The table below lists the electron affinity, ionisation energy and minimum direct gap of 10 films with (11-20) faces, as calculated with rev-vdW-DF2 in CP2K. The calculations use structures that had previously been relaxed with PBE.

| crystal | crystal structure | film | electron affinity (eV) | ionisation energy (eV) | minimum direct gap (eV) |
|---|---|---|---|---|---|
| SnGeSiC(11-20) | P3m1 | 7.5 Å | 4.26 | 4.432 | 0.17 |
| Ge5Sn(11-20) | P3m1 | 8.4 Å, H-capped | 3.98 | 4.658 | 0.81 |
| ScAl2InN4(11-20) | R-3m | 6.2 Å | 4.64 | 4.811 | 0.21 |
| In5As3P2(11-20) | R3m | 8.6 Å | 4.29 | 5.163 | 0.88 |
| SiGe2Sn(11-20) | P3m1 | 6.2 Å, H-capped | 3.43 | 5.189 | 2.13 |
| InAuTeSe(11-20) | R3m | 9.1 Å | 4.66 | 5.296 | 0.74 |
| AlBN2(11-20) | R3m | 5.7 Å | 3.03 | 5.391 | 2.48 |
| AlInAsP(11-20) | P3m1 | 8.2 Å | 4.00 | 5.439 | 1.47 |
| SiGe(11-20) | wurtzite | 3.9 Å, H-capped | 2.61 | 5.673 | 3.36 |
| Zn3Cd2S5(11-20) | R3m | 4.0 Å | 3.91 | 6.292 | 2.38 |

A tendency can be seen in the table: a larger minimum direct gap mostly comes with a smaller electron affinity. Compare InAuTeSe(11-20) with SnGeSiC(11-20). The minimum direct gap is larger for InAuTeSe(11-20) (0.74 eV, against 0.17 eV), while the electron affinity of InAuTeSe(11-20) is larger (4.66 eV, against 4.26 eV). Averaged over the 4 crystals that contain indium, the electron affinity is 4.40 eV. For the remaining crystals the mean is 3.54 eV.